Below are the gap between filled and empty levels, maximum shift of a host atom and defect formation energy of 7 silicon interstitials. All values were calculated with PBE using VASP 6.6.1.

\begin{tabular}{lrrrrr}
\hline
crystal & crystal structure & defect & gap between filled and empty levels (eV) & max. shift of a host atom (Å) & defect formation energy (eV) \\
\hline
Zr2SiGeO8 & I-4 & Si interstitial, cell of 25 atoms & 1.259 & 1.509 & 4.6 \\
ZnSiN2 & P3m1 & Si interstitial, cell of 37 atoms & 0.549 & 1.349 & 3.5 \\
SiS2 & I-42d & Si interstitial, cell of 31 atoms & 1.390 & 1.004 & 3.1 \\
BaSi2 & Pnma & Si interstitial, cell of 25 atoms & 0.000 & 0.718 & 2.3 \\
SiC & P6\_3mc & Si interstitial, cell of 33 atoms & 0.000 & 0.198 & 10.0 \\
SiGe & Cm & Si interstitial, cell of 37 atoms & 0.000 & 0.180 & 3.5 \\
Si & diamond & Si interstitial, cell of 33 atoms & 0.000 & 0.112 & 3.8 \\
\hline
\end{tabular}

Maximum shift of a host atom ranges from 0.112 Å for the Si interstitial in Si to 1.509 Å for the Si interstitial in Zr2SiGeO8. In most cases, the crystals whose maximum shift of a host atom is larger also have a larger gap between filled and empty levels. Not every pair follows this. For the Si interstitial in Zr2SiGeO8, the maximum shift of a host atom is larger than for the Si interstitial in SiS2 (1.509 Å against 1.004 Å), but the gap between filled and empty levels is smaller (1.259 eV against 1.390 eV).

For the defect energies, the defects are neutral and the reference for exchanged atoms is the pure elements.